Calculations with PBE in CP2K 2026.2 gave the mean nearest-neighbour distance and surface energy listed here. The table holds 8 films with (110) faces that contain tantalum.

| crystal | crystal structure | film | mean nearest-neighbour distance (Å) | surface energy (J/m²) |
|---|---|---|---|---|
| Ta(110) | bcc | 9.4 Å | 2.782 | 2.407 |
| TiTaRu2(110) | P4/mmm | 6.6 Å | 2.652 | 2.353 |
| TaAs(110) | I4_1md | 7.3 Å | 2.559 | 1.901 |
| TaAsP(110) | C2/m | 12.3 Å | 2.554 | 1.403 |
| TaAlO4(110) | C2/m | 3.6 Å | 1.847 | 0.787 |
| Ta2O5(110) | Cmmm | 11.0 Å | 1.897 | 0.601 |
| TaBiO4(110) | I4_1/amd | 10.5 Å | 1.928 | 0.579 |
| LaTaO4(110) | C2/m | 7.7 Å | 1.976 | 0.382 |

The surface energy ranges from 0.382 J/m² for LaTaO4(110) to 2.407 J/m² for Ta(110). There is a tendency here. A larger mean nearest-neighbour distance mostly means a higher surface energy. The tendency does not hold for LaTaO4(110) and TaAlO4(110). The mean nearest-neighbour distance is 1.976 Å for LaTaO4(110) and 1.847 Å for TaAlO4(110). The surface energy is 0.382 J/m² for LaTaO4(110) and 0.787 J/m² for TaAlO4(110), so lower for LaTaO4(110).